## Computed maximum atomic spin moment and substitution energy for a set of ruthenium-doped crystals

The maximum atomic spin moment and substitution energy shown for these 10 ruthenium-doped crystals are calculated values, obtained with PBE in VASP.

| crystal | crystal structure | defect | max. spin moment of an atom (μB) | substitution energy (eV) |
|---|---|---|---|---|
| KNbO3 | R3m | Ru-doped, cell of 35 atoms | 1.75 | 7.0 |
| TiIrO4 | Cmmm | Ru-doped, cell of 24 atoms | 0.86 | -0.6 |
| Fe | I4/mmm | Ru-doped, cell of 32 atoms | 1.82 | 0.3 |
| K2BiSbO6 | R3 | Ru-doped, cell of 40 atoms | 0.63 | 1.9 |
| FePd | R-3m | Ru-doped, cell of 32 atoms | 2.97 | 0.6 |
| FeNi | Cmmm | Ru-doped, cell of 36 atoms | 2.70 | 0.5 |
| TiNbCo4 | F-43m | Ru-doped, cell of 24 atoms | 0.47 | 0.2 |
| FeCo3B2 | Fmm2 | Ru-doped, cell of 36 atoms | 2.17 | 0.6 |
| GaCo | CsCl type | Ru-doped, cell of 32 atoms | 1.55 | 1.4 |
| FeNi2 | I4/mmm | Ru-doped, cell of 27 atoms | 2.71 | 0.7 |

As far as this table goes, maximum atomic spin moment and substitution energy appear unrelated. Of all the crystals listed, Ru-doped FePd has the largest maximum atomic spin moment (2.97 μB) and Ru-doped TiNbCo4 the smallest maximum atomic spin moment (0.47 μB). Averaged over the 5 crystals that contain iron, the maximum atomic spin moment comes to 2.47 μB. For the others it is 1.05 μB.

The energies given are those of neutral defects, where atoms are exchanged with the pure elements.